Minimum optical phonon frequency and elastic constant C33 across crystals of two elements

The table lists minimum optical phonon frequency and elastic constant C33 for 11 crystals of two elements, calculated at the PBEsol level with VASP.

```
crystal  structure  min. optical phonon at Γ (cm⁻¹)  C33 (GPa)
AlB2        P6/mmm                              301      402.0
RbO2        I4/mmm                              147       82.8
TiIn        P4/mmm                              173      157.8
Ag2H     CdI2 type                               69      183.2
CdPt       WC type                               84      284.6
GeSn         P-3m1                               27      103.0
BeTe      wurtzite                               66      138.5
Ti2In       I4/mmm                              122      168.1
RbN3          R-3m                              116       39.1
NiIr3       P4/mmm                              108      458.4
NbW2        I4/mmm                              159      451.8
```

Here the elastic constant C33 does not follow the minimum optical phonon frequency in any evident way.